Calculated minimum direct gaps of crystals that contain bismuth

We calculated the minimum direct gaps of 12 crystals that contain bismuth using GLLB-SC as implemented in GPAW. The table below collects the values. The structures used here had first been relaxed with PBEsol. The column of mean atomic masses derived from the formulas, not from the calculations.

| crystal | mean atomic mass (u) | minimum direct gap (eV) |
|---|---|---|
| Ge2Bi2Te5 (Cm) | 133.47 | 0.7 |
| BiSbSe3 (C2) | 113.53 | 1.3 |
| CaMg2Bi2 (P-3m1) | 101.33 | 1.4 |
| Li3Bi (P6_3/mmc) | 57.45 | 1.6 |
| K3Bi (P6_3/mmc) | 81.57 | 1.7 |
| TlBiBr4 (Cmmm) | 122.16 | 2.5 |
| BiSbO4 (P2_1/c) | 65.79 | 2.9 |
| BiSeCl (Pnma) | 107.80 | 2.9 |
| Rb2TlBiCl6 (Fm-3m) | 79.70 | 3.1 |
| NaBiO3 (R-3) | 55.99 | 3.3 |
| AlBiO4 (I-4) | 49.99 | 4.1 |
| Zn3Bi2S2Cl8 (C2/m) | 64.12 | 4.8 |

No crystal in the table exceeded the minimum direct gap of Zn3Bi2S2Cl8, which came to 4.8 eV, and none fell below the 0.7 eV of Ge2Bi2Te5. Crystals with a higher mean atomic mass mostly had a smaller minimum direct gap. Not every pair followed this tendency. BiSeCl had the higher mean atomic mass (107.80 u against 57.45 u for Li3Bi), yet its minimum direct gap was larger: 2.9 eV against 1.6 eV.